## Crystals of space group P4/mmm: shear modulus, elastic constant C11 and minimum optical phonon frequency

For 21 crystals of space group P4/mmm, the shear modulus, elastic constant C11 and minimum optical phonon frequency were calculated with PET-OMat-S, using UPET 0.3.1. The results are gathered in the table below. The mean atomic mass in the table is not a result of the calculations. It follows directly from the formula.

| crystal | mean atomic mass (u) | shear modulus (GPa) | C11 (GPa) | min. optical phonon at Γ (cm⁻¹) |
|---|---|---|---|---|
| Rb2GaTlCl6 | 65.77 | 8 | 38.1 | -137.7 |
| NaLaSn2S6 | 59.17 | 17 | 70.0 | -117.1 |
| Ta2CoCu | 121.09 | 40 | 265.4 | 92.1 |
| Ru2SnPbO6 | 62.40 | 48 | 222.6 | -151.7 |
| MgTiPt2 | 115.58 | 50 | 159.6 | 74.6 |
| Nb6PdPt | 107.37 | 50 | 256.5 | 63.8 |
| La2PN | 80.70 | 51 | 157.0 | -201.1 |
| KYCr2O6 | 32.80 | 61 | 182.6 | -96.4 |
| Fe2Pd9Pt | 105.38 | 61 | 196.3 | 69.3 |
| Mn3Co | 55.94 | 61 | 268.8 | 53.4 |
| TiNb4Ru5 | 92.48 | 61 | 316.6 | -37.5 |
| TaVCo2 | 87.44 | 67 | 264.7 | 112.5 |
| TiCrPb2O6 | 61.03 | 71 | 217.2 | -134.0 |
| VFe5Co4 | 56.59 | 73 | 226.6 | 82.0 |
| TiFe3 | 53.85 | 74 | 258.1 | 181.6 |
| Fe6CoNi | 56.59 | 77 | 290.9 | 148.1 |
| MnFe2Ni3 | 57.12 | 77 | 274.5 | 109.7 |
| MgPt2W | 149.58 | 89 | 330.1 | 90.7 |
| Al4Co4NiRu | 50.34 | 94 | 243.9 | 90.2 |
| LaHfN2 | 86.35 | 102 | 282.8 | -184.2 |
| TaWCN | 97.70 | 120 | 450.5 | -150.8 |

Crystals with a higher shear modulus tend to have a higher elastic constant C11 as well. An exception is Al4Co4NiRu. Its shear modulus (94 GPa) is higher than that of TiNb4Ru5 (61 GPa), while its elastic constant C11 (243.9 GPa) is lower than that of TiNb4Ru5 (316.6 GPa). A further exception is TiCrPb2O6 compared with Ta2CoCu: its shear modulus is higher (71 GPa against 40 GPa), yet its elastic constant C11 is lower (217.2 GPa against 265.4 GPa). When reading the phonon frequencies in the table, keep in mind that a negative number marks an imaginary frequency. A structure with an imaginary frequency is not stable in that form.